The following table gives calculated minimum direct gaps for 10 crystals of space group C2/m. The calculations used LDA and were carried out in GPAW 26.7.0. Structural relaxation was done separately, with r2SCAN+D3(BJ), ahead of the calculations reported here. The mean atomic mass in the table is not a calculated result. It follows directly from the formula.

| crystal | mean atomic mass (u) | minimum direct gap (eV) |
|---|---|---|
| SiCl3 | 33.6 | 4.77 |
| SiBr3 | 66.9 | 3.82 |
| SiI3 | 102.2 | 2.56 |
| AlTe | 77.3 | 1.58 |
| MoSeS | 69.0 | 1.42 |
| Al2GaTe3 | 84.4 | 1.28 |
| SnSeS | 76.6 | 0.97 |
| Sb2Se3 | 96.1 | 0.43 |
| Bi6Te7Se2 | 153.7 | 0.37 |
| ZrHf2Se6 | 102.4 | 0.33 |

Sorting by minimum direct gap and by mean atomic mass gives broadly opposite orders, since crystals with a larger minimum direct gap tend to have a lower mean atomic mass. When SiI3 and SnSeS are compared, the tendency is reversed: SiI3 has the larger minimum direct gap, 2.56 eV against 0.97 eV, yet its mean atomic mass is higher, 102.2 u against 76.6 u.